**Mean nearest-neighbour distance, density and elastic constant C12 across crystals of four elements**

We calculate the mean nearest-neighbour distance, density and elastic constant C12 of 10 crystals of four elements with SevenNet-l3i5+D3(BJ), using SevenNet 0.13.0, and collect the results below. The calculations say nothing about whether each of these crystals can be made. Some of them exist only on paper.

| crystal | structure | mean nearest-neighbour distance (Å) | density (g/cm³) | C12 (GPa) |
|---|---|---|---|---|
| Cs2SnI4Br2 | I4/mmm | 3.064 | 4.728 | 7.67 |
| Cd3Hg4Se3S4 | R3m | 2.582 | 6.557 | 45.04 |
| Cd3Hg3Se5S | P3m1 | 2.639 | 6.607 | 45.87 |
| Ba5Ta2Nb2O15 | P-3m1 | 2.112 | 6.982 | 77.02 |
| AlGaIn2S6 | R3 | 2.424 | 4.353 | 83.28 |
| Al6Cd4SO12 | I-43m | 1.877 | 3.953 | 83.70 |
| Ba2HgB2O6 | R-3m | 1.742 | 6.206 | 115.92 |
| Ti2NiPtGe2 | P-4m2 | 2.455 | 8.614 | 123.22 |
| LaScNb2O8 | I-4 | 1.972 | 5.452 | 134.04 |
| ScAl2GaO6 | P-3m1 | 1.910 | 4.357 | 183.03 |

The elastic constant C12 ranges from 7.67 GPa for Cs2SnI4Br2 up to 183.03 GPa for ScAl2GaO6. Crystals with a higher elastic constant C12 mostly have a smaller mean nearest-neighbour distance. One exception is Ti2NiPtGe2 compared with Ba5Ta2Nb2O15. Its elastic constant C12 is higher (123.22 GPa against 77.02 GPa), while its mean nearest-neighbour distance is larger (2.455 Å against 2.112 Å). With an elastic constant C12 of 83.28 GPa for AlGaIn2S6 and 83.70 GPa for Al6Cd4SO12, the two match closely, yet their mean nearest-neighbour distances differ clearly: 2.424 Å against 1.877 Å.